# Comparison of volume per atom, formation energy and density across crystals of space group F-43m

This table collects the volume per atom, formation energy and density of 11 crystals of space group F-43m. The values come from PBE calculations carried out in GPAW 26.7.0. Mean atomic mass is determined by the formula and was not calculated.

```
crystal	mean atomic mass (u)	volume per atom (Å³)	formation energy (eV/atom)	density (g/cm³)
CoNi2Pd	71	12.338	0.1524	9.514
InCu2Ag	87	16.024	0.0659	9.062
InAu2Sn	157	22.266	0.0554	11.699
In2AuBi	159	25.951	0.0281	10.167
TiAlCoMo	57	14.521	-0.0345	6.568
CaLiAlAg	45	20.279	-0.1650	3.723
MnNiRhSn	84	14.881	-0.2396	9.352
Nb4AlTe8	109	27.314	-0.4544	6.638
ZrSi4GeN8	28	9.670	-0.7104	4.762
YFeNi4O8	36	10.894	-1.2740	5.526
BaCaMgTeO6	43	13.067	-2.2216	5.405
```

The volume per atom and the mean atomic mass broadly increase together across the table. Compare CaLiAlAg and CoNi2Pd. The volume per atom is larger for CaLiAlAg (20.279 Å³) than for CoNi2Pd (12.338 Å³), while the mean atomic mass is lower for CaLiAlAg (45 u) than for CoNi2Pd (71 u).